### Calculated maximum atomic spin moments of crystals that contain vanadium

The values in this table are calculated maximum atomic spin moments for 15 crystals that contain vanadium, obtained with WC as implemented in SIESTA. Structures used here come from an earlier relaxation with PBE. The column of mean atomic mass is derived from the formula alone and involves no calculation.

```
crystal    structure  max. spin moment of an atom (μB)  mean atomic mass (u)
VMnO4         P2_1/c                             3.017                  28.3
VO              R-3m                             2.184                  33.5
VF3             R-3c                             1.858                  27.0
VPO4             I-4                             1.828                  24.3
TiVO3            R-3                             1.815                  29.4
VPd4Si          Pmmn                             1.510                  84.1
LaVSO2        P4/mmm                             1.320                  50.8
V2O3            R-3c                             1.076                  30.0
VO2         I4_1/amd                             1.065                  27.6
VO2           rutile                             1.036                  27.6
VP2O7           P2_1                             0.993                  22.5
TiVO4         Pmn2_1                             0.935                  27.1
VWO5          Pmn2_1                             0.783                  45.0
Ti2Nb3VN6         Cm                             0.467                  42.5
V3Ga           Pm-3n                             0.001                  55.6
```

The maximum atomic spin moment is largest for VMnO4 (3.017 μB) and smallest for V3Ga (0.001 μB). Within this table, the maximum atomic spin moment does not follow the mean atomic mass in any clear way.